The following table gives Debye temperature, longitudinal speed of sound and lattice parameter a for 10 crystals with the cubic perovskite structure. These are calculated values, obtained with SevenNet 0.13.0 at the SevenNet-0 level. The mean atomic mass is not a calculated result: it follows directly from the chemical formula.

| crystal | elastic Debye temperature (K) | longitudinal speed of sound (km/s) | a (Å) | mean atomic mass (u) |
|---|---|---|---|---|
| CsTlF3 | 194 | 3.17 | 4.7966 | 78.9 |
| CsCdCl3 | 190 | 3.51 | 5.3414 | 70.3 |
| KFeF3 | 303 | 4.75 | 4.1755 | 30.4 |
| KMnH3 | 416 | 4.91 | 3.8443 | 19.4 |
| BaGeO3 | 524 | 6.29 | 3.9839 | 51.6 |
| BaZrO3 | 508 | 6.70 | 4.2546 | 55.3 |
| AlInO3 | 514 | 6.75 | 3.7145 | 38.0 |
| LaScO3 | 539 | 6.97 | 4.0771 | 46.4 |
| SrGeO3 | 620 | 7.14 | 3.8590 | 41.6 |
| CaGeO3 | 706 | 8.05 | 3.7899 | 32.1 |

On the whole, crystals with a higher Debye temperature also have a higher longitudinal speed of sound. This does not hold for every pair. CsTlF3 has the higher Debye temperature (194 K against 190 K for CsCdCl3), yet its longitudinal speed of sound is lower: 3.17 km/s against 3.51 km/s.

The 6 crystals that contain oxygen have a mean longitudinal speed of sound of 6.98 km/s, against 4.08 km/s for the remainder. The longitudinal speed of sound decreases steadily down the group: CaGeO3 8.05 km/s, SrGeO3 7.14 km/s, BaGeO3 6.29 km/s. The longitudinal speed of sound ranges from 3.17 km/s for CsTlF3 to 8.05 km/s for CaGeO3.